### Computed band gap and effective electron mass of crystals of four elements

The following band gap and effective electron mass values were obtained from SIESTA 5.4.2 calculations with LDA. The set comprised 8 crystals of four elements. The geometries used were taken from prior relaxations with r2SCAN. The mean atomic mass was not a result of the calculations. It followed from the chemical formula.

```
crystal    structure  band gap (eV)  mean atomic mass (u)  electron mass (mₑ)
SrAl2B2O7        R32            4.6                 22.93                 0.5
SrHfAl2O6        R32            3.7                 41.61                 0.7
Sr2ZrHfO6     P2_1/c            3.7                 54.09                 0.6
Li2TaNbO6         C2            3.6                 38.37                 1.7
BaSrHf2O6     P4/mmm            3.5                 67.79                 0.4
ZrHfSn2O8         P2            2.9                 52.93                 0.4
NaLi3PbO4        P-1            1.5                 35.00                 0.4
Sr2NbAlO6     P4/mmm            0.4                 39.11                 0.4
```

Crystals with a larger band gap generally had a larger effective electron mass as well. The trend did not hold for SrAl2B2O7 compared with Li2TaNbO6. Although SrAl2B2O7 had the larger band gap (4.6 eV versus 3.6 eV), its effective electron mass (0.5 mₑ) was smaller than that of Li2TaNbO6 (1.7 mₑ).